The following table holds calculated values. It gives the mean nearest-neighbour distance and density for 17 crystals that contain scandium. The calculations used PBEsol in VASP.

\begin{tabular}{lrr}
\hline
crystal & mean nearest-neighbour distance (Å) & density (g/cm³) \\
\hline
Lu2Mg3Sc (P-3m1) & 3.13 & 5.365 \\
NaSc2AgTe4 (P4/mmm) & 2.93 & 5.935 \\
Sc2CoSn (P4/mmm) & 2.80 & 6.061 \\
ScGa2 (cubic Laves) & 2.77 & 6.032 \\
ScTaPd6 (P4/mmm) & 2.74 & 11.877 \\
ScHfGa4 (Pmma) & 2.62 & 8.263 \\
CaScGeH (P-6m2) & 2.37 & 3.506 \\
Mg2Sc2GaInC4 (I-42m) & 2.22 & 4.071 \\
Sc3AlN4 (Pm-3m) & 2.20 & 4.263 \\
BaSc2ZrO6 (P4/mmm) & 2.13 & 5.404 \\
BaSc2HfO6 (Pmc2\_1) & 2.13 & 6.675 \\
Sc2WN2O2 (P-6m2) & 2.09 & 6.592 \\
Sc2O3 (P-42\_1c) & 2.00 & 3.231 \\
LaScTaNbO8 (P2) & 1.97 & 6.443 \\
ScBN2 (R-3m) & 1.97 & 4.221 \\
ScAl2BiO6 (P-3m1) & 1.94 & 5.840 \\
Y2ScAl8InN12 (Cm) & 1.94 & 4.150 \\
\hline
\end{tabular}

Lu2Mg3Sc has a density of 5.365 g/cm³, close to the 5.404 g/cm³ of BaSc2ZrO6. Its mean nearest-neighbour distance of 3.13 Å is clearly apart from the 2.13 Å of BaSc2ZrO6. In this table, the density and the mean nearest-neighbour distance show no clear relation.